## Heat capacity at 300 K, entropy at 298 K and shear modulus of crystals that contain niobium, as calculated

Each row is one of 10 crystals that contain niobium, and the columns give the heat capacity at 300 K, entropy at 298 K and shear modulus. The numbers are calculated, using PET-OMAD-S as implemented in UPET.

\begin{tabular}{lrrr}
\hline
crystal & isobaric heat capacity at 300 K (J/(K·mol of atoms)) & entropy at 298 K (J/(K·mol of atoms)) & shear modulus (GPa) \\
\hline
TaNb2B6 (R-3m) & 16.9 & 14.4 & 186 \\
NbAlO4 (C2/c) & 17.8 & 14.3 & 97 \\
NbB (Cmcm) & 19.0 & 17.0 & 167 \\
YNbO4 (C2/c) & 19.4 & 19.0 & 65 \\
NbSi2 (P6\_422) & 22.1 & 22.3 & 119 \\
TiNbRu2 (Heusler) & 23.7 & 31.1 & 71 \\
NbW3 (Fm-3m) & 23.8 & 32.7 & 98 \\
TiNbRu6 (P4/mmm) & 24.2 & 33.1 & 106 \\
Nb7Au (Im-3m) & 24.2 & 36.2 & 51 \\
NbRh (P4/mmm) & 24.5 & 34.8 & 76 \\
\hline
\end{tabular}

As a rough pattern, crystals with a higher heat capacity at 300 K also tend to have a higher entropy at 298 K, though not every pair follows it. One pair that breaks the pattern is NbAlO4 and TaNb2B6. The heat capacity at 300 K of NbAlO4 is 17.8 J/(K·mol of atoms) and that of TaNb2B6 is 16.9 J/(K·mol of atoms), yet the entropy at 298 K of NbAlO4, 14.3 J/(K·mol of atoms), is lower than the 14.4 J/(K·mol of atoms) of TaNb2B6. The heat capacity at 300 K is highest for NbRh (24.5 J/(K·mol of atoms)) and lowest for TaNb2B6 (16.9 J/(K·mol of atoms)).